Calculated volume per atom and density for crystals that contain nickel

Using SCAN in VASP 6.6.1, the volume per atom and density were calculated for 15 crystals that contain nickel, and the results are tabulated below. The mean atomic mass is fixed by the formula and does not depend on the calculations. Such calculations cannot confirm that all of these crystals can be made. Some have so far existed only on paper.

```
crystal                    mean atomic mass (u)  volume per atom (Å³)  density (g/cm³)
CaNiH3 (cubic perovskite)                  20.4                 8.541            3.958
NiC (Cmcm)                                 35.4                 8.061            7.283
Co2Ni2RuSi10 (R3m)                         41.1                13.003            5.254
AlNi (CsCl type)                           42.8                11.643            6.109
NiSi (CsCl type)                           43.4                10.845            6.644
Ni3Ge (Cu3Au type)                         62.2                10.864            9.504
Ti2Al2NiCu2Pt (P-4m2)                      66.3                13.324            8.265
NbNi3 (P6_3/mmc)                           67.2                11.880            9.399
NiCuRu (Imm2)                              74.4                11.684           10.579
Fe2CoNi4Pt (Pmmm)                          75.1                11.338           10.993
BaNi2As2 (I4/mmm)                          80.9                19.816            6.780
NiSb (NiAs type)                           90.2                16.841            8.896
Zr6NiTe2 (P-62m)                           95.7                21.032            7.555
NiBi (NiAs type)                          133.8                19.054           11.664
NiPt3 (Cu3Au type)                        161.0                13.800           19.371
```

The volume per atom of Zr6NiTe2 is the largest in the table, at 21.032 Å³, and that of NiC the smallest, at 8.061 Å³. The volume per atom and the mean atomic mass broadly move together: crystals with a larger volume per atom generally have a higher mean atomic mass. Compare Co2Ni2RuSi10 with Fe2CoNi4Pt: the volume per atom is 13.003 Å³ against 11.338 Å³, so larger for Co2Ni2RuSi10, while the mean atomic mass of Co2Ni2RuSi10 is lower, 41.1 u against 75.1 u.